Minimum direct gaps in crystals of two elements

This table gives calculated values of the minimum direct gaps for 12 crystals of two elements. The calculations were carried out with G0W0@PBE in ABINIT. Structural relaxation was done separately, with LDA, before the properties were calculated. The mean atomic mass needs no calculation, since it is determined by the formula of each crystal.

```
crystal     structure  mean atomic mass (u)  minimum direct gap (eV)
SiO2            Fd-3m                 20.03                     8.40
MgO         rock salt                 20.15                     7.65
Na2S     antifluorite                 26.01                     4.50
CaO         rock salt                 28.04                     6.32
SiS2            I-42d                 30.74                     4.13
ZrO2         P4_2/nmc                 41.07                     5.68
AlAs         wurtzite                 50.95                     2.52
SrO         rock salt                 51.81                     5.14
K2Se     antifluorite                 52.39                     4.13
HfO2         P4_2/nmc                 70.16                     6.50
Rb2Te        P6_3/mmc                 99.51                     2.96
PbTe        rock salt                167.40                     0.88
```

- In general, the mean atomic mass is lower where the minimum direct gap is larger, with some exceptions.
- A case that does not fit is that of HfO2 and SiS2. The minimum direct gap is 6.50 eV for HfO2 and 4.13 eV for SiS2, and the mean atomic mass is 70.16 u and 30.74 u, so the crystal with the larger minimum direct gap here has the higher mean atomic mass.
- The mean minimum direct gap is 6.62 eV among the 6 crystals that contain oxygen and 3.19 eV among those that do not.